What follows is a table of 10 films that contain lithium. For each, the density of states near the Fermi level and work function come from calculations with PBE, carried out in VASP.

```
crystal          crystal structure                     film  DOS within 0.2 eV of the Fermi level (states/eV per atom)  work function (eV)
LiCo2CuSi4(010)                  –  12 Å, Li at the surface                                                      0.427                 2.6
LiZn(111)                        –  14 Å, Li at the surface                                                      0.340                 2.9
Li2Mg5W7(100)                    –  12 Å, Li at the surface                                                      0.744                 3.3
LiPb(110)                CsCl type                    5.0 Å                                                      0.645                 3.5
LiGe(110)                   I4_1/a                    7.0 Å                                                      0.322                 3.6
LiAl2Ni(110)               Heusler                    4.2 Å                                                      0.375                 3.8
Li2HfAg3(110)                    –  13 Å, Hf at the surface                                                      0.544                 3.9
Li2Zn3Cd(111)                    –  11 Å, Cd at the surface                                                      0.375                 3.9
Li5Al4(11-20)                P-3m1                    6.7 Å                                                      0.415                 4.0
Li2ZnAg3(10-10)                  –   8 Å, Zn at the surface                                                      0.445                 4.2
```

No crystal here exceeds Li2ZnAg3(10-10) in work function, which reaches 4.2 eV, and none falls below LiCo2CuSi4(010), at 2.6 eV. Among these crystals, no consistent link between the density of states near the Fermi level and the work function stands out.